# Screening of crystals of the CsCl type: maximum zone-centre phonon frequency without LO shift, mean nearest-neighbour distance and Fermi velocity

The table below lists the maximum zone-centre phonon frequency without LO shift, mean nearest-neighbour distance and Fermi velocity of 10 crystals of the CsCl type, calculated with PBEsol in CP2K.

| crystal | max. phonon at Γ, no LO shift (cm⁻¹) | mean nearest-neighbour distance (Å) | mean Fermi velocity (×10⁵ m/s) |
|---|---|---|---|
| CdAg | 142.2 | 2.872 | 15.42 |
| NbW | 237.2 | 2.778 | 8.31 |
| LiPd | 397.5 | 2.551 | 7.28 |
| CsK | 55.9 | 4.953 | 4.34 |
| TiMo | 249.5 | 2.712 | 4.32 |
| LaHg | 78.4 | 3.345 | 3.47 |
| IrPb | 100.9 | 2.945 | 3.36 |
| CuPd | 227.9 | 2.578 | 3.08 |
| ZrCu | 160.3 | 2.802 | 3.06 |
| FeSi | 328.5 | 2.372 | 2.64 |

With a mean nearest-neighbour distance of 4.953 Å, CsK stands at the top of the set. FeSi stands at the bottom, with 2.372 Å. In the majority of cases, the crystals of larger mean nearest-neighbour distance are those of lower maximum zone-centre phonon frequency without LO shift.

One departure from the trend concerns NbW and CuPd. With 2.778 Å against 2.578 Å, NbW has the larger mean nearest-neighbour distance, but its maximum zone-centre phonon frequency without LO shift (237.2 cm⁻¹) is higher than that of CuPd (227.9 cm⁻¹). Although LiPd and CuPd are close in mean nearest-neighbour distance, at 2.551 Å and 2.578 Å, their maximum zone-centre phonon frequency without LO shift differs markedly, being 397.5 cm⁻¹ and 227.9 cm⁻¹ respectively.